## The longitudinal speed of sound, band gap and elastic constant C44 of crystals that contain calcium

Below are calculated longitudinal speed of sound, band gap and elastic constant C44 for 16 crystals that contain calcium. The calculations used LDA and ran in GPAW.

| crystal | longitudinal speed of sound (km/s) | band gap (eV) | C44 (GPa) |
|---|---|---|---|
| CaB6 (Pm-3m) | 10.5 | 0.00 | 40.8 |
| Ca3PN (Pm-3m) | 7.4 | 0.63 | 51.0 |
| SrCaO2 (R-3m) | 6.8 | 3.24 | 78.9 |
| Ca2ZrPbO6 (P4/mmm) | 6.7 | 2.37 | 51.0 |
| Ca3AsN (Pm-3m) | 6.6 | 0.57 | 51.9 |
| NaCaP (P-62m) | 6.3 | 1.26 | 37.9 |
| Ca3PCl3 (Pm-3m) | 6.0 | 1.46 | 21.9 |
| CaClF (P4/nmm) | 6.0 | 5.33 | 41.1 |
| Ca3AsCl3 (Pm-3m) | 5.5 | 1.47 | 20.6 |
| CaLiAs (P-6m2) | 5.2 | 0.19 | 18.5 |
| CaMoS4 (I4_1/a) | 4.6 | 0.31 | 13.2 |
| RbCaCl3 (cubic perovskite) | 4.4 | 4.82 | 8.6 |
| CaAgTeF (P4/nmm) | 4.1 | 1.37 | 33.4 |
| CaIn (CsCl type) | 3.9 | 0.00 | 44.3 |
| CaZnSbF (P4/nmm) | 3.8 | 0.26 | 2.4 |
| CaTlCl3 (cubic perovskite) | 3.6 | 3.74 | 6.5 |

The elastic constant C44 ranges from 2.4 GPa for CaZnSbF up to 78.9 GPa for SrCaO2. The longitudinal speed of sound and the elastic constant C44 tend to rise together. Where the longitudinal speed of sound is higher, the elastic constant C44 is usually higher too. The tendency does not hold for Ca3PCl3 and CaIn. With 6.0 km/s against 3.9 km/s, Ca3PCl3 has the higher longitudinal speed of sound, but with 21.9 GPa against 44.3 GPa, its elastic constant C44 is lower. The 5 crystals that contain chlorine have a mean elastic constant C44 of 19.7 GPa. The others average 38.5 GPa.